**Computed values of mean nearest-neighbour distance and bulk modulus across crystals of space group P6_3/mmc**

Listed below are 8 crystals of space group P6_3/mmc together with their mean nearest-neighbour distance and bulk modulus. Each value is the result of a PBE calculation performed in VASP 6.6.1.

| crystal | mean nearest-neighbour distance (Å) | bulk modulus (GPa) |
|---|---|---|
| NaBr | 2.9169 | 15.87 |
| Na3Sb | 3.1357 | 19.65 |
| Na3As | 2.9632 | 22.66 |
| SrIn2As2 | 2.8384 | 43.47 |
| CdSe | 2.6840 | 46.87 |
| CaGa2P2 | 2.5442 | 63.37 |
| GaAuO2 | 2.0474 | 151.64 |
| C | 1.5447 | 434.78 |

No crystal in the table exceeds the mean nearest-neighbour distance of Na3Sb, which is 3.1357 Å, and none falls below that of C, which is 1.5447 Å. In general, the bulk modulus is lower where the mean nearest-neighbour distance is larger, with some exceptions. Not every pair follows the trend, however. Na3Sb has a larger mean nearest-neighbour distance than NaBr, with 3.1357 Å compared with 2.9169 Å, but its bulk modulus of 19.65 GPa is higher than the 15.87 GPa of NaBr.